The table lists elastic constant C13, bulk modulus and volume per atom for 17 crystals that contain zinc. All values were calculated with PBE in the unnamed plane-wave code.

```
crystal,structure,C13 (GPa),bulk modulus (GPa),volume per atom (Å³)
MgZnSe2,P3m1,31.62,49.65,25.262
ZnO,P6_3mc,87.76,129.04,12.319
LaZnSbO,P4/nmm,36.15,59.15,21.759
Li2MgZnAg4,R-3m,33.21,59.08,16.631
ZnCdSeS,P3m1,34.80,52.26,24.722
ZnBe2Cd3Se5S,P3m1,35.37,53.15,23.716
Zn3Cd3Se5S,P3m1,32.82,50.60,25.973
ZnPtF6,R-3,31.72,32.90,13.330
ZnCd5SeS5,P3m1,36.79,52.90,25.632
ZnGaTlO4,R3m,108.72,139.59,12.748
TiVZn6,P4/mmm,88.59,107.89,14.517
K4ZnSbAs,R3m,5.74,13.56,40.679
ZnS,P6_3mc,38.76,69.43,20.168
LaZn3Si2,P6/mmm,56.77,75.63,18.474
ZnCdGeSnO6,R3,41.44,85.33,12.687
ZnCdO2,P3m1,83.17,103.48,14.494
Mg3ZnSe3S,R3m,31.62,49.94,25.099
```

A tendency is seen: as the elastic constant C13 rises, the bulk modulus mostly rises with it. The trend is not followed by ZnCd5SeS5 and Li2MgZnAg4. The elastic constant C13 of ZnCd5SeS5 is higher (36.79 GPa, against 33.21 GPa for Li2MgZnAg4), while the bulk modulus of ZnCd5SeS5, at 52.90 GPa, is lower than the 59.08 GPa of Li2MgZnAg4. The mean elastic constant C13 is 71.45 GPa for the 5 crystals that contain oxygen and 38.15 GPa for all others. The elastic constant C13 ranges from 5.74 GPa for K4ZnSbAs to 108.72 GPa for ZnGaTlO4.